A table of electron affinity, band gap and ionisation energy for films with (10-10) faces that contain tin

We used VASP with PBE to calculate the electron affinity, band gap and ionisation energy of 10 films with (10-10) faces that contain tin, and the table summarizes what came out.

```
crystal,crystal structure,film,electron affinity (eV),band gap (eV),ionisation energy (eV)
Si5SnC6(10-10),P31m,14.3 Å,4.106,1.8,5.86
SnPb2Te2Se(10-10),P-3m1,11.8 Å,4.024,0.4,4.42
CdSn2Te3(10-10),P-3m1,11.6 Å,4.343,0.3,4.69
SiSnC2(10-10),P6_3mc,5.8 Å,4.223,0.4,4.67
Rb2SnF6(10-10),P-3m1,16.1 Å,2.276,5.1,7.41
Si3Sn(10-10),P-3m1,"7.0 Å, H-capped",3.835,0.6,4.40
PbSnS2(10-10),R-3m,7.3 Å,4.185,0.8,5.01
SiSn(10-10),wurtzite,"3.7 Å, H-capped",3.477,1.5,4.94
Mg2Zn3SnSe3S3(10-10),P31m,12.1 Å,3.482,1.5,5.02
Sn2PbS3(10-10),P-3m1,10.8 Å,4.199,0.5,4.65
```

The band gap and the electron affinity broadly move in opposite directions: a larger band gap usually comes with a smaller electron affinity. Si5SnC6(10-10) and Si3Sn(10-10) go against this tendency: with a band gap of 1.8 eV, Si5SnC6(10-10) exceeds Si3Sn(10-10) (0.6 eV) in this respect, yet its electron affinity, 4.106 eV, is larger than that of Si3Sn(10-10), 3.835 eV.